## Point defects in crystals that contain boron: computed maximum shift of a host atom and outward shift of the neighbours

For 14 point defects in crystals that contain boron, the maximum shift of a host atom and outward shift of the neighbours were computed with MACE-MPA-0 in MACE 0.3.16. The table shows them.

| crystal | crystal structure | defect | max. shift of a host atom (Å) | mean outward shift of neighbours (Å) |
|---|---|---|---|---|
| Al4BAs5 | R3m | As vacancy (site 2 of 5), cell of 29 atoms | 0.76 | 0.617 |
| B2PN | P3m1 | P-on-N antisite, cell of 36 atoms | 0.24 | 0.233 |
| LaLuRh6B4 | P6/mmm | Lu-on-Rh antisite, cell of 36 atoms | 0.33 | 0.210 |
| B3PN2 | P3m1 | B vacancy (next to 4 N), cell of 23 atoms | 0.20 | 0.162 |
| BaAl2B2O7 | R32 | Ba vacancy, cell of 47 atoms | 0.13 | 0.122 |
| B6SeC3S2 | – | Se-on-S antisite, sheet, cell of 36 atoms | 0.06 | 0.050 |
| K3Ta2NbB2O12 | Amm2 | O vacancy (site 4 of 7), cell of 39 atoms | 0.23 | 0.049 |
| Mn2Co21B6 | Fm-3m | Mn-on-Co antisite (14-fold site), cell of 29 atoms | 0.04 | 0.043 |
| LiGeBO4 | I-4 | B vacancy, cell of 34 atoms | 0.25 | 0.001 |
| EuB6 | Pm-3m | Eu vacancy, cell of 27 atoms | 0.00 | 0.000 |
| Fe2CoNiB2 | Fmm2 | Co vacancy, cell of 35 atoms | 0.10 | −0.034 |
| FeBO3 | R-3c | B-on-Fe antisite, cell of 40 atoms | 0.37 | −0.066 |
| BN | wurtzite | N vacancy, cell of 35 atoms | 0.12 | −0.117 |
| Al2BP3 | P3m1 | Al vacancy (site 1 of 2), cell of 23 atoms | 0.27 | −0.243 |

In this table the maximum shift of a host atom and the outward shift of the neighbours show no clear relation. The maximum shift of a host atom ranges from 0.00 Å for the Eu vacancy in EuB6 to 0.76 Å for the As vacancy in Al4BAs5.